## Calculated formation energy, volume per atom and minimum direct gap for crystals that contain lutetium

The table lists 15 crystals that contain lutetium together with their formation energy, volume per atom and minimum direct gap, as calculated with PBEsol in VASP.

```
crystal         structure  formation energy (eV/atom)  volume per atom (Å³)  minimum direct gap (eV)
La2Lu2N3F3             Pm                     -2.5364                  15.4                      2.0
Cs3LuBr3Cl3           R3m                     -2.0733                  41.6                      4.3
LuPdSb       half-Heusler                     -1.0769                  22.2                      0.7
Lu2Hf2O7            Fd-3m                     -3.6735                  12.2                      2.5
LaLuMgS4             I4mm                     -1.6583                  21.5                      2.0
LuGaO3               Pnma                     -2.7983                  10.7                      3.8
Na2LuAgI6           Fm-3m                     -1.0911                  39.7                      2.1
LuN              P6_3/mmc                     -1.9271                  15.2                      1.0
LaLu5Al2O12            Cm                     -3.4706                  12.7                      4.0
LuNbPb2O6          P4/mmm                     -2.2533                  14.1                      0.5
LuScO3             P2_1/m                     -3.6567                  11.8                      4.1
LuHfNO2              Pmma                     -2.5297                  13.2                      1.2
LaLuY2O6             P3m1                     -3.6099                  13.6                      4.2
LaLuZr2O7            Imma                     -3.5906                  13.3                      3.0
LuYAl2O6            I-42m                     -3.4221                   9.8                      3.7
```

The formation energy is highest for LuPdSb and lowest for Lu2Hf2O7, with values of -1.0769 eV/atom and -3.6735 eV/atom. As a rough rule here, the higher the formation energy, the larger the volume per atom. Compare LuGaO3 with LaLuY2O6. The formation energy is higher for LuGaO3 (-2.7983 eV/atom against -3.6099 eV/atom), but the volume per atom of LuGaO3 is smaller (10.7 Å³ against 13.6 Å³). The 9 crystals that contain oxygen have a mean formation energy of -3.2227 eV/atom, compared with -1.7272 eV/atom for the rest. The formation energy barely separates LuPdSb from Na2LuAgI6, at -1.0769 eV/atom and -1.0911 eV/atom, while the volume per atom does, at 22.2 Å³ and 39.7 Å³.